**Computed values of minimum direct gaps across crystals of space group P3m1**

Calculations with PBE+D2 in Quantum ESPRESSO 7.5 were carried out for 6 crystals of space group P3m1. The table gives the resulting minimum direct gaps. The atomic positions and cell parameters were fixed at the result of a preceding relaxation with rev-vdW-DF2. The mean atomic mass listed in the table is not a result of the calculations but follows directly from the chemical formula.

```
crystal	minimum direct gap (eV)	mean atomic mass (u)
AlBN2	2.81	16
AlGaBN3	0.87	25
ScGe2SbS5	0.84	52
Mo2Te3Se	0.82	109
ScGe2SbTe5	0.39	106
AlInTeSe	0.38	87
```

The minimum direct gap ranges from 0.38 eV for AlInTeSe to 2.81 eV for AlBN2. In general, the mean atomic mass is lower where the minimum direct gap is larger, with some exceptions.

Not every pair follows the trend, however. Mo2Te3Se has a larger minimum direct gap than AlInTeSe, with 0.82 eV compared with 0.38 eV, but its mean atomic mass of 109 u is higher than the 87 u of AlInTeSe. Among the crystals in the table, 3 contain tellurium. Their mean minimum direct gap is 0.53 eV, while that of the rest is 1.51 eV.